**Calculated values of work function and density of states near the Fermi level across films with (010) faces**

The table that follows reports the work function and density of states near the Fermi level of 15 films with (010) faces, each calculated with rev-vdW-DF2 in CP2K. All structures had previously been relaxed with PBEsol, a different method from the one used for the properties.

| crystal | crystal structure | film | work function (eV) | DOS within 0.2 eV of the Fermi level (states/eV per atom) |
|---|---|---|---|---|
| TiSiGe(010) | Fdd2 | 8.6 Å | 4.190 | 0.89 |
| TaNb2C3(010) | Immm | 4.4 Å | 3.762 | 0.40 |
| HfTiRuN3(010) | Imm2 | 4.1 Å | 3.970 | 0.72 |
| Ta3CN2(010) | Amm2 | 4.6 Å | 4.597 | 0.99 |
| HfSi(010) | Pnma | 5.6 Å | 4.055 | 0.36 |
| WMo2(010) | Fmmm | 8.9 Å | 4.904 | 0.92 |
| CuAuSn2(010) | Pnnm | 3.6 Å | 4.448 | 0.54 |
| ZrPtSi2(010) | Pmn2_1 | 11.5 Å | 3.864 | 0.47 |
| Hf2W2N5(010) | C2/m | 8.5 Å | 3.346 | 0.25 |
| PdSi(010) | Pnma | 3.5 Å | 4.681 | 0.50 |
| GaIn3Te4(010) | P-1 | 7.0 Å | 4.489 | 0.45 |
| Ca2In(010) | Pnma | 8.0 Å | 3.334 | 0.98 |
| PtTeSe(010) | Cm | 5.9 Å | 5.249 | 0.44 |
| BaScGa8(010) | C2/m | 9.2 Å | 3.984 | 0.34 |
| Si4GeC(010) | Imm2 | 7.2 Å | 4.949 | 0.22 |

Of all the entries, PtTeSe(010) reaches the largest work function, 5.249 eV, whereas Ca2In(010) shows the smallest, 3.334 eV. No clear connection between the work function and the density of states near the Fermi level emerges from these values. With an almost equal work function, 3.346 eV for Hf2W2N5(010) and 3.334 eV for Ca2In(010), the two crystals still differ clearly in their density of states near the Fermi level: 0.25 states/eV per atom against 0.98 states/eV per atom. Averaged over the 3 crystals that contain hafnium, the work function is 3.790 eV, compared with 4.371 eV for the remaining ones.